Net spin moment per atom and density of states near the Fermi level for crystals that contain tellurium

This table holds 11 crystals that contain tellurium. Its columns give the net spin moment per atom and density of states near the Fermi level. All values came from WC calculations in FLEUR. The crystal structures had been relaxed with PBEsol before these calculations.

\begin{tabular}{lrrr}
\hline
crystal & structure & net moment per atom (μB) & DOS within 0.2 eV of the Fermi level (states/eV per atom) \\
\hline
Cr2Te3 & R-3 & 0.0 & 0.286 \\
MnTe & NiAs type & 0.0 & 0.364 \\
Sr2CoTeO6 & I4/m & 0.3 & 0.572 \\
NaNiTe2 & C2/c & 0.1 & 0.719 \\
MnCoTe2 & Pmma & 0.6 & 0.862 \\
TiMoTe4 & P4/mmm & 0.4 & 1.126 \\
FeTe & rock salt & 1.3 & 2.259 \\
SmSbTe & P4/nmm & 1.8 & 2.691 \\
Pr2TeO2 & P-3m1 & 0.8 & 3.435 \\
KNdTe2 & R-3m & 0.8 & 3.986 \\
NdTlTe2 & R-3m & 0.8 & 4.043 \\
\hline
\end{tabular}

We saw a tendency in the table. Where the density of states near the Fermi level was higher, the net spin moment per atom was mostly larger too. Compare NdTlTe2 with SmSbTe. The density of states near the Fermi level of NdTlTe2 was 4.043 states/eV per atom, that of SmSbTe was 2.691 states/eV per atom. The net spin moment per atom came to 0.8 μB and 1.8 μB. So the net spin moment per atom of NdTlTe2 was smaller, against the tendency. Pr2TeO2 was another exception. Its density of states near the Fermi level was higher than that of FeTe (3.435 states/eV per atom against 2.259 states/eV per atom). Yet its net spin moment per atom was smaller than that of FeTe (0.8 μB against 1.3 μB).